Calculations with SevenNet-l3i5+D3(BJ) in SevenNet provided the density, minimum optical phonon frequency and mean nearest-neighbour distance of 6 crystals of space group Immm, which are summarized in the table below.

| crystal | density (g/cm³) | min. optical phonon at Γ (cm⁻¹) | mean nearest-neighbour distance (Å) |
|---|---|---|---|
| Mg4HgO5 | 5.895 | -80 | 2.094 |
| Hf2GeSnO8 | 7.947 | 67 | 1.983 |
| Zr3HfO8 | 6.177 | 70 | 2.102 |
| Mg4CdO5 | 4.696 | 101 | 2.102 |
| CaMg4O5 | 3.515 | 138 | 2.112 |
| Mg4ZnO5 | 4.265 | 140 | 2.103 |

When the crystals are compared pairwise, the one with the higher minimum optical phonon frequency mostly has the larger mean nearest-neighbour distance too. Against this trend, Hf2GeSnO8 has a higher minimum optical phonon frequency than Mg4HgO5 (67 cm⁻¹ versus -80 cm⁻¹), and still the mean nearest-neighbour distance of Hf2GeSnO8 is smaller: 1.983 Å against 2.094 Å. At the upper end of the minimum optical phonon frequency column stands Mg4ZnO5 with 140 cm⁻¹. At the lower end stands Mg4HgO5 with -80 cm⁻¹. The series Mg4ZnO5 140 cm⁻¹, Mg4CdO5 101 cm⁻¹, Mg4HgO5 -80 cm⁻¹ replaces one element by the next one down the same group, and the minimum optical phonon frequency decreases with every step.

The phonon frequencies below include a sign convention that is worth keeping in mind. An imaginary frequency is written as a negative number, and it shows that the structure is not stable in this form.